The table holds 7 point defects in crystals that contain magnesium with their change in volume per atom, distance to the site's neighbours and substitution energy, all calculated with LDA using the unnamed plane-wave code.

| crystal | crystal structure | defect | change in volume (%) | mean distance to neighbours (Å) | substitution energy (eV) |
|---|---|---|---|---|---|
| MgSiO3 | R-3 | Sn-doped, cell of 70 atoms | 2.557 | 2.3132 | 6.616 |
| Mg3Cd5Te6Se2 | R3m | As-doped, cell of 48 atoms | -1.162 | 2.5432 | 1.424 |
| MgSnTeS | R3m | As-doped, cell of 52 atoms | 0.015 | 2.7251 | 1.358 |
| Mg4P2Se | P4/mmm | Sb-doped, cell of 28 atoms | 2.337 | 2.7445 | 2.916 |
| Mg5CdTe6 | C2 | Al-doped, cell of 36 atoms | -0.338 | 2.8568 | 1.313 |
| MgSc4Al2Cd | R-3m | In-doped, cell of 32 atoms | -0.034 | 2.9509 | -0.806 |
| KMgP | Cmme | Ba-doped, −4.5% biaxial strain in the (110) plane, cell of 24 atoms | 0.239 | 3.4760 | 0.225 |

Where the distance to the site's neighbours is larger, the substitution energy is usually lower. The rule is not strict. Compare Sb-doped Mg4P2Se and As-doped Mg3Cd5Te6Se2. The distance to the site's neighbours of Sb-doped Mg4P2Se is larger (2.7445 Å against 2.5432 Å), and still its substitution energy is higher (2.916 eV against 1.424 eV). Of all rows, Sn-doped MgSiO3 shows the highest substitution energy, at 6.616 eV. The lowest substitution energy belongs to In-doped MgSc4Al2Cd, at -0.806 eV. All defects are neutral, and the energies are for atoms exchanged with the pure elements.